**Table of calculated mean nearest-neighbour distance and density for crystals that contain vanadium**

For 9 crystals that contain vanadium, the mean nearest-neighbour distance and density given in the table were obtained from CHGNet 0.3.0 calculations performed with the chgnet package. The mean atomic mass is not a calculated result but follows directly from the chemical formula.

```
crystal    structure  mean atomic mass (u)  mean nearest-neighbour distance (Å)  density (g/cm³)
VSn3O8          Immm                    45                                 2.02             6.17
VMoN2          P-3m1                    44                                 2.10             7.73
Ca2VInO6      P2_1/c                    34                                 2.03             4.61
V3Ga           Pm-3n                    56                                 2.46             6.76
VIr3O6            R3                    72                                 2.04            10.99
Sr2VInO6       Fm-3m                    44                                 2.11             5.55
Ta2V2CrN5       P3m1                    59                                 2.11            10.18
V2GaC       P6_3/mmc                    46                                 2.19             6.30
VMnBe           Ama2                    38                                 2.30             5.97
```

Across the table, the mean atomic mass generally follows the density: where the density is higher, the mean atomic mass is usually higher too. Not all pairs follow the trend. For VMoN2, the density is higher than for V2GaC (7.73 g/cm³ against 6.30 g/cm³), while the mean atomic mass of VMoN2 (44 u) is lower than that of V2GaC (46 u).

The volume per atom accounts for the order of the densities. With 12.09 Å³ against 9.39 Å³, the atoms of V2GaC occupy more space than those of VMoN2, which makes V2GaC the less dense crystal despite its heavier atoms. Among the crystals in the table, VIr3O6 has the highest density (10.99 g/cm³), whereas Ca2VInO6 has the lowest (4.61 g/cm³).